# Calculated mean nearest-neighbour distance and surface energy for films with (10-10) faces that contain aluminium

We ran MACE-MPA-0 calculations in MACE 0.3.16 for 9 films with (10-10) faces that contain aluminium, and the table shows the resulting mean nearest-neighbour distance and surface energy.

\begin{tabular}{lrrrr}
\hline
crystal & crystal structure & film & mean nearest-neighbour distance (Å) & surface energy (J/m²) \\
\hline
Sc2Al(10-10) & P6\_3/mmc & 8.4 Å & 2.880 & 1.40 \\
Al(10-10) & hcp & 12.3 Å & 2.814 & 0.77 \\
Zn2Al7(10-10) & P-31m & 8.5 Å & 2.763 & 0.80 \\
ZnAl2(10-10) & CdI2 type & 9.7 Å & 2.731 & 0.77 \\
Al2Co(10-10) & P-3m1 & 4.8 Å & 2.496 & 1.26 \\
Al3Ni2(10-10) & P-3m1 & 10.5 Å & 2.410 & 2.09 \\
AlNi(10-10) & R-3m & 5.5 Å & 2.407 & 1.62 \\
Cr2AlC(10-10) & P6\_3/mmc & 12.3 Å & 2.106 & 2.86 \\
AlN(10-10) & wurtzite & 13.6 Å & 1.867 & 2.01 \\
\hline
\end{tabular}

Looking at mean nearest-neighbour distance and surface energy side by side, most crystals with a larger mean nearest-neighbour distance show a lower surface energy. The trend does not hold for Sc2Al(10-10) and ZnAl2(10-10). Sc2Al(10-10) has a larger mean nearest-neighbour distance than ZnAl2(10-10) (2.880 Å and 2.731 Å). Its surface energy of 1.40 J/m² is still higher than the 0.77 J/m² of ZnAl2(10-10). At the upper end of the mean nearest-neighbour distance range is Sc2Al(10-10), with 2.880 Å. At the lower end is AlN(10-10), with 1.867 Å.